Results of a calculation of Poisson's ratio, formation energy and shear modulus for crystals of space group P31m

We calculated the Poisson's ratio, formation energy and shear modulus of 8 crystals of space group P31m with SevenNet-l3i5 as implemented in SevenNet, and the table that follows reports the values obtained. The mean atomic mass listed for each crystal follows from its formula alone and does not come from the calculations.

\begin{tabular}{lrrrr}
\hline
crystal & mean atomic mass (u) & Poisson's ratio & formation energy (eV/atom) & shear modulus (GPa) \\
\hline
Al2Ga3InN6 & 38.5 & 0.2736 & -0.720 & 89.30 \\
Mg2ZnCd3Te6 & 101.4 & 0.3486 & -0.600 & 12.18 \\
AlGa3In2N6 & 45.8 & 0.2907 & -0.443 & 76.05 \\
ZrTa2Si9C12 & 35.4 & 0.2987 & -0.133 & 89.32 \\
Si6Ge5Sn & 54.2 & 0.2778 & 0.087 & 32.88 \\
B6Sb3AsP2 & 47.3 & 0.2723 & 0.135 & 75.12 \\
Si6GeSn5 & 69.6 & 0.2724 & 0.177 & 26.35 \\
Si6SnC5 & 28.9 & 0.2490 & 0.274 & 68.83 \\
\hline
\end{tabular}

Within the table, ZrTa2Si9C12 has the highest shear modulus, at 89.32 GPa, while Mg2ZnCd3Te6 has the lowest, at 12.18 GPa. Crystals with a higher shear modulus tend to have a lower mean atomic mass, although the trend is not strict. An exception to the trend appears when Al2Ga3InN6 is compared with Si6SnC5. The shear modulus of Al2Ga3InN6, 89.30 GPa, is higher than that of Si6SnC5, 68.83 GPa, and still its mean atomic mass is higher, 38.5 u against 28.9 u. If only the 3 crystals that contain tin are considered, the average shear modulus is 42.69 GPa, whereas the other crystals give an average of 68.39 GPa.

It should be kept in mind that such calculations cannot tell whether each of these crystals can be made, and several are known only on paper.